# Calculated values of formation energy, lattice parameter a, density and maximum zone-centre phonon frequency without LO shift, crystals of space group P-4m2 that contain gold

The following 9 crystals of space group P-4m2 that contain gold were calculated with PET-MAD-S 1.6 in UPET. The table gives their formation energy, lattice parameter a, density and maximum zone-centre phonon frequency without LO shift.

| crystal | formation energy (eV/atom) | a (Å) | density (g/cm³) | max. phonon at Γ, no LO shift (cm⁻¹) |
|---|---|---|---|---|
| Zr2CuAuSi4 | -0.50 | 3.74 | 7.1 | 343.1 |
| Ti2CuAuSi4 | -0.37 | 3.63 | 6.7 | 340.9 |
| Hf2CuAuSi4 | -0.42 | 3.71 | 9.5 | 338.7 |
| Al3Ga3Au2 | -0.05 | 3.98 | 8.8 | 242.0 |
| In3AuSb2Te2 | -0.26 | 4.61 | 6.3 | 177.1 |
| Y2CuAuSb4 | -0.70 | 4.34 | 8.1 | 163.4 |
| Ag2Au2PdSb | 0.15 | 4.14 | 11.0 | 161.3 |
| In2Au2PdSb | -0.12 | 4.54 | 10.5 | 159.0 |
| Au2PdSn2Sb | 0.00 | 4.63 | 10.3 | 146.8 |

The maximum zone-centre phonon frequency without LO shift mostly decreases as the lattice parameter a increases, with some exceptions. One exception is In3AuSb2Te2 compared with Ag2Au2PdSb. Its lattice parameter a of 4.61 Å exceeds the 4.14 Å of Ag2Au2PdSb, while its maximum zone-centre phonon frequency without LO shift of 177.1 cm⁻¹ is higher than the 161.3 cm⁻¹ of Ag2Au2PdSb.